A table of crystals that contain lead with their Young's modulus and elastic constant C11

For this exercise, the Young's modulus and elastic constant C11 of 18 crystals that contain lead were calculated with PBEsol, using VASP, and collected in the table below.

<table>
<tr><th>crystal</th><th>Young's modulus (GPa)</th><th>C11 (GPa)</th></tr>
<tr><td>Cs2CdPbI6 (Fm-3m)</td><td>21</td><td>38.46</td></tr>
<tr><td>Al2PbTe4 (I422)</td><td>42</td><td>41.87</td></tr>
<tr><td>Li2TlPb (Heusler)</td><td>36</td><td>43.63</td></tr>
<tr><td>Cd3PbTe4 (P-43m)</td><td>14</td><td>44.04</td></tr>
<tr><td>LiPbBr3 (cubic perovskite)</td><td>18</td><td>53.59</td></tr>
<tr><td>SrPb3 (Cu3Au type)</td><td>60</td><td>66.58</td></tr>
<tr><td>GeSn2Pb (P-4m2)</td><td>50</td><td>69.35</td></tr>
<tr><td>Pb2SeS (R-3m)</td><td>80</td><td>96.97</td></tr>
<tr><td>Pb3SeS2 (P-3m1)</td><td>81</td><td>98.83</td></tr>
<tr><td>Ag2PbS2 (P-3m1)</td><td>59</td><td>99.76</td></tr>
<tr><td>Si2Pb (P3m1)</td><td>81</td><td>102.27</td></tr>
<tr><td>Ga2PbH2 (P-3m1)</td><td>66</td><td>107.09</td></tr>
<tr><td>MgPbSeS (P4/mmm)</td><td>87</td><td>110.00</td></tr>
<tr><td>La3PbC (Pm-3m)</td><td>103</td><td>132.73</td></tr>
<tr><td>CaPbC2O6 (R-3)</td><td>69</td><td>140.97</td></tr>
<tr><td>ZrPbN2 (R-3m)</td><td>244</td><td>312.54</td></tr>
<tr><td>NbGaPb2O6 (P4/mmm)</td><td>236</td><td>326.88</td></tr>
<tr><td>PbZrO3 (cubic perovskite)</td><td>213</td><td>327.33</td></tr>
</table>

On the whole, the Young's modulus was higher where the elastic constant C11 was higher. One exception was LiPbBr3. Its elastic constant C11 of 53.59 GPa was higher than the 41.87 GPa of Al2PbTe4, but its Young's modulus of 18 GPa was lower than the 42 GPa of Al2PbTe4. The Young's modulus was highest for ZrPbN2 and lowest for Cd3PbTe4, with values of 244 GPa and 14 GPa. We split the table into the 3 crystals that contain oxygen and the others. The mean Young's modulus was 173 GPa for the first group and 69 GPa for the second.